## Computed band gap and refractive index for a set of crystals of space group P-43m

The band gap and refractive index in this table belong to 11 crystals of space group P-43m and result from calculations with PBE in VASP 6.6.1.

| crystal | band gap (eV) | long-wavelength refractive index |
|---|---|---|
| Al3BP4 | 1.0 | 3.045 |
| TaCu3Te4 | 1.2 | 2.988 |
| SnC7 | 1.4 | 2.744 |
| SiSn3C4 | 1.6 | 3.072 |
| TaCu3Se4 | 1.6 | 2.615 |
| B4PN3 | 1.7 | 2.470 |
| Zn4SeS3 | 1.7 | 2.500 |
| Mg4HfN4 | 2.3 | 2.363 |
| Sc3AlN4 | 2.4 | 2.514 |
| Mg3ZnO4 | 2.6 | 1.832 |
| Na3LiCl4 | 5.0 | 1.470 |

The refractive index and the band gap mostly move in opposite directions: where the refractive index is higher, the band gap is usually smaller. SiSn3C4 does not fit this tendency: its refractive index is higher than that of TaCu3Te4 (3.072 against 2.988), yet its band gap is larger, 1.6 eV against 1.2 eV. Of all entries, Na3LiCl4 shows the largest band gap (5.0 eV) and Al3BP4 the smallest (1.0 eV). Expect the band gaps here to be smaller than measured values, as is usual for PBE.